The gap between filled and empty levels and maximum atomic spin moment of point defects in crystals that contain nitrogen

Calculations with r2SCAN0 in VASP give the gap between filled and empty levels and maximum atomic spin moment of the 8 point defects in crystals that contain nitrogen collected in the table. The crystal structures had been relaxed beforehand with another method, r2SCAN.

\begin{tabular}{lrrrr}
\hline
crystal & crystal structure & defect & gap between filled and empty levels (eV) & max. spin moment of an atom (μB) \\
\hline
Li14P2N6O3 & P-3 & N vacancy, cell of 24 atoms & 1.8 & 0.07 \\
BN & zinc blende & Hg-doped, cell of 54 atoms & 0.0 & 0.15 \\
Zn4Si3GeN8 & P1 & N vacancy (site 2 of 8), cell of 31 atoms & 2.2 & 0.17 \\
Sc3Al4GaN8 & Cm & N vacancy (site 4 of 8), cell of 31 atoms & 2.0 & 0.17 \\
Sc4AlInN6 & C2/m & F interstitial, cell of 49 atoms & 2.7 & 0.53 \\
ScAl2InN4 & P3m1 & Sc vacancy, cell of 31 atoms & 2.2 & 0.60 \\
Si3Ge2SnN8 & C2 & Ge vacancy, cell of 27 atoms & 2.8 & 0.60 \\
SiGe2Sn3N8 & Pm & 16.7\% V & 3.1 & 0.99 \\
\hline
\end{tabular}

Crystals with a larger gap between filled and empty levels mostly have a larger maximum atomic spin moment as well. The tendency has exceptions. One is the F interstitial in Sc4AlInN6, which has a larger gap between filled and empty levels than the Sc vacancy in ScAl2InN4 (2.7 eV against 2.2 eV) but a maximum atomic spin moment of 0.53 μB, smaller than the 0.60 μB of the Sc vacancy in ScAl2InN4. The mean maximum atomic spin moment is 0.59 μB for the 3 crystals that contain germanium and 0.30 μB for the rest of the table.